**Minimum direct gap, lattice parameter b, minimum optical phonon frequency and lattice parameter a in crystals of space group I2_12_12_1 that contain phosphorus**

This table covers 6 crystals of space group I2_12_12_1 that contain phosphorus. It gives their minimum direct gap, lattice parameter b, minimum optical phonon frequency and lattice parameter a, calculated with PBEsol. The program was the unnamed code.

<table>
<tr><th>crystal</th><th>minimum direct gap (eV)</th><th>b (Å)</th><th>min. optical phonon at Γ (cm⁻¹)</th><th>a (Å)</th></tr>
<tr><td>MgGeAsP</td><td>1.157</td><td>5.9116</td><td>80</td><td>5.81</td></tr>
<tr><td>MgSnAsP</td><td>0.863</td><td>6.0284</td><td>68</td><td>5.93</td></tr>
<tr><td>MgSiAsP</td><td>1.089</td><td>5.8720</td><td>90</td><td>5.79</td></tr>
<tr><td>CdSiAsP</td><td>1.117</td><td>5.7958</td><td>53</td><td>5.71</td></tr>
<tr><td>ZnSnAsP</td><td>0.308</td><td>5.7386</td><td>68</td><td>5.71</td></tr>
<tr><td>ZnSiAsP</td><td>1.094</td><td>5.4852</td><td>84</td><td>5.44</td></tr>
</table>

There is a positive tendency. Where the lattice parameter a is larger, the lattice parameter b is mostly larger too. The mean lattice parameter a is 5.84 Å for the 3 crystals that contain magnesium, and 5.62 Å for the rest. The largest lattice parameter a belongs to MgSnAsP, at 5.93 Å. The smallest lattice parameter a belongs to ZnSiAsP, at 5.44 Å.